## Table of work function and density of states near the Fermi level for films with (0001) faces

The table lists the work function and density of states near the Fermi level of 6 films with (0001) faces, calculated with SCAN in GPAW 26.7.0. The crystal structures were relaxed beforehand with PBE.

```
crystal,crystal structure,film,work function (eV),DOS within 0.2 eV of the Fermi level (states/eV per atom)
In2Tl3(0001),–,"14 Å, In at the surface",3.848,0.52
Cu2Ir(0001),–,"13 Å, Ir at the surface",5.917,0.70
Tl(0001),–,"14 Å, Tl at the surface",3.601,0.50
Pb(0001),hcp,14.6 Å,3.821,0.65
Tl3Cd2(0001),–,"14 Å, Cd at the surface",4.032,0.62
Ti(0001),hcp,9.3 Å,4.599,1.60
```

As a tendency, the work function is larger for the crystals with a higher density of states near the Fermi level. Pb(0001) does not follow this tendency: its density of states near the Fermi level is higher than that of In2Tl3(0001) (0.65 states/eV per atom compared with 0.52 states/eV per atom), yet its work function is smaller (3.821 eV compared with 3.848 eV). Averaged over the 3 crystals that contain thallium, the density of states near the Fermi level is 0.55 states/eV per atom, compared with 0.98 states/eV per atom for the rest.